Density and volume per atom of crystals of space group I4/mcm that contain oxygen

We calculated the density and volume per atom of 8 crystals of space group I4/mcm that contain oxygen with PBE, using VASP 6.6.1. The results are collected in the table. The mean atomic mass was not a result of the calculations. It follows from the formula.

```json
[
  {"crystal": "Sb2O", "density (g/cm³)": 7.1, "volume per atom (Å³)": 20.1, "mean atomic mass (u)": 86.51},
  {"crystal": "Ho2O", "density (g/cm³)": 10.6, "volume per atom (Å³)": 18.0, "mean atomic mass (u)": 115.29},
  {"crystal": "LuHfO2", "density (g/cm³)": 10.6, "volume per atom (Å³)": 15.2, "mean atomic mass (u)": 96.36},
  {"crystal": "Ga2O", "density (g/cm³)": 5.8, "volume per atom (Å³)": 14.8, "mean atomic mass (u)": 51.81},
  {"crystal": "Mg2O", "density (g/cm³)": 2.6, "volume per atom (Å³)": 13.7, "mean atomic mass (u)": 21.54},
  {"crystal": "Na4TiO3", "density (g/cm³)": 3.1, "volume per atom (Å³)": 12.7, "mean atomic mass (u)": 23.48},
  {"crystal": "Zn2O", "density (g/cm³)": 6.6, "volume per atom (Å³)": 12.4, "mean atomic mass (u)": 48.92},
  {"crystal": "SrTiO3", "density (g/cm³)": 5.0, "volume per atom (Å³)": 12.2, "mean atomic mass (u)": 36.70}
]
```

As a tendency, a higher mean atomic mass went with a higher density in this table. The trend did not hold for Ga2O and Zn2O: Ga2O had the higher mean atomic mass (51.81 u, against 48.92 u for Zn2O), but its density, 5.8 g/cm³, was lower than that of Zn2O, 6.6 g/cm³. Although the atoms of Ga2O were heavier, it was the less dense of the two, because they took up more room: 14.8 Å³ per atom against 12.4 Å³ for Zn2O.

With PBE, volumes usually come out slightly too large and densities slightly too low.